Using PET-MAD-S 1.6 in UPET, we calculated the mean nearest-neighbour distance and density of 18 crystals that contain scandium, and the results are listed below. Mean atomic mass needs no calculation of the crystal. It is fixed by the formula.

<table>
<tr><th>crystal</th><th>structure</th><th>mean atomic mass (u)</th><th>mean nearest-neighbour distance (Å)</th><th>density (g/cm³)</th></tr>
<tr><td>KNa2ScF6</td><td>Fm-3m</td><td>24.40</td><td>2.27</td><td>2.331</td></tr>
<tr><td>ScInGeSe4</td><td>I-4m2</td><td>78.33</td><td>2.71</td><td>5.372</td></tr>
<tr><td>Sc3AlN4</td><td>P-6m2</td><td>27.23</td><td>2.10</td><td>3.605</td></tr>
<tr><td>ScGaN2</td><td>C2</td><td>35.67</td><td>2.11</td><td>5.689</td></tr>
<tr><td>ScInN2</td><td>P4/mmm</td><td>46.95</td><td>2.29</td><td>6.506</td></tr>
<tr><td>Sc4GaN5</td><td>R-3m</td><td>31.96</td><td>2.21</td><td>4.884</td></tr>
<tr><td>Sc3AlN4</td><td>C2/m</td><td>27.23</td><td>2.15</td><td>4.282</td></tr>
<tr><td>YSc2AlN4</td><td>C2/m</td><td>32.73</td><td>2.19</td><td>4.715</td></tr>
<tr><td>YScO3</td><td>P-3m1</td><td>36.37</td><td>2.19</td><td>4.920</td></tr>
<tr><td>Sc2AlInN4</td><td>R3m</td><td>35.97</td><td>2.19</td><td>5.507</td></tr>
<tr><td>YScIn2N4</td><td>Pmm2</td><td>52.44</td><td>2.30</td><td>6.825</td></tr>
<tr><td>Sc5AlN6</td><td>P31m</td><td>27.98</td><td>2.05</td><td>3.634</td></tr>
<tr><td>Sc2InNi2</td><td>P4/mbm</td><td>64.42</td><td>2.64</td><td>6.340</td></tr>
<tr><td>LuSc2AlO6</td><td>P-6m2</td><td>38.79</td><td>2.01</td><td>5.406</td></tr>
<tr><td>NaScSe2O6</td><td>Pnma</td><td>32.19</td><td>1.81</td><td>3.740</td></tr>
<tr><td>YScAl2O6</td><td>R32</td><td>28.38</td><td>1.93</td><td>4.811</td></tr>
<tr><td>Sc2AlIn3N6</td><td>Amm2</td><td>45.45</td><td>2.17</td><td>6.557</td></tr>
<tr><td>Sc3GaIn2N6</td><td>Cm</td><td>43.19</td><td>2.06</td><td>5.073</td></tr>
</table>

At the top end of the density range sits YScIn2N4 with 6.825 g/cm³, and at the bottom end sits KNa2ScF6 with 2.331 g/cm³. There is a general tendency for the density to be higher in crystals whose mean atomic mass is higher. Counterexample: ScInGeSe4, mean atomic mass 78.33 u, density 5.372 g/cm³, against Sc2AlIn3N6, mean atomic mass 45.45 u, density 6.557 g/cm³. The mean atomic mass is higher for ScInGeSe4, the density lower. Comparing ScInGeSe4 and Sc2AlIn3N6, ScInGeSe4 has heavier atoms but still ends up less dense. The roomier packing of ScInGeSe4 (24.21 Å³ per atom, versus 11.51 Å³) is what does it, since density is mean atomic mass divided by volume per atom. The 7 crystals that contain indium have a mean density of 6.026 g/cm³. The rest average 4.365 g/cm³.